For 20 silicon vacancies I calculated the maximum shift of a host atom and defect formation energy with MACE-MPA-0, using MACE, and collected the results below.

| crystal | crystal structure | defect | max. shift of a host atom (Å) | defect formation energy (eV) |
|---|---|---|---|---|
| HfSi3O8 | C2 | Si vacancy (site 2 of 2), cell of 23 atoms | 1.4 | 13.1 |
| Si2Ge3Sn | I-4m2 | Si vacancy, cell of 29 atoms | 0.5 | 1.6 |
| Ba2SrSi6 | P-1 | Si vacancy (site 1 of 3), cell of 35 atoms | 0.2 | 0.7 |
| Si3Ge | R-3m | Si vacancy (next to 4 Si), cell of 31 atoms | 0.4 | 2.7 |
| Si5Ge3 | Pmm2 | Si vacancy (site 5 of 5), cell of 31 atoms | 0.3 | 2.7 |
| Ni3RuSi8 | Pm-3m | Si vacancy, cell of 23 atoms | 0.1 | 1.3 |
| Si3Ge2SnN8 | Pm | Si vacancy (site 1 of 3), cell of 27 atoms | 1.6 | 7.0 |
| Ni5Pt3Si8 | Pm | Si vacancy (site 1 of 8), cell of 31 atoms | 0.1 | 1.4 |
| Si2GeSn | P-4m2 | Si vacancy, +2.4% biaxial strain in the (001) plane, cell of 31 atoms | 0.5 | 1.2 |
| Sc2ZnSiO6 | P2_1/c | Si vacancy, cell of 39 atoms | 0.3 | 12.2 |
| SiC | P3m1 | Si vacancy (site 5 of 5), cell of 39 atoms | 0.2 | 6.1 |
| Si5Ge | P3m1 | Si vacancy (site 9 of 10), cell of 47 atoms | 0.8 | 2.9 |
| Si4Ge5Sn | Imm2 | Si vacancy (site 1 of 2), cell of 29 atoms | 2.1 | 0.9 |
| Si2Sn | P3m1 | Si vacancy (next to 1 Si and 3 Sn), cell of 23 atoms | 0.3 | 1.1 |
| TiSi2GeO8 | Immm | Si vacancy, cell of 35 atoms | 0.3 | 13.2 |
| Si3C | P3m1 | Si vacancy (site 5 of 6), −0.5% biaxial strain in the (0001) plane, cell of 31 atoms | 0.4 | 0.1 |
| CoIrSi2 | P2_1 | Si vacancy (next to 3 Co, 4 Ir and 6 Si), cell of 31 atoms | 0.2 | 1.2 |
| Si9Sn | Cm | Si vacancy (site 3 of 9), cell of 29 atoms | 2.2 | 1.4 |
| CoNiPtSi3 | R3m | Si vacancy (next to 1 Co, 3 Ni, 3 Pt and 3 Si), cell of 23 atoms | 0.2 | 2.0 |
| CoNiPt2Si4 | Pm | Si vacancy (site 2 of 4), cell of 31 atoms | 0.1 | 2.1 |

The highest defect formation energy belongs to the Si vacancy in TiSi2GeO8 (13.2 eV), the lowest to the Si vacancy in Si3C (0.1 eV). Within this table, knowing the maximum shift of a host atom doesn't help much in guessing the defect formation energy. Mean defect formation energy: 12.8 eV for the 3 crystals that contain oxygen, 2.1 eV for all others.

Defect energies are given for neutral defects, with atoms exchanged with the pure elements.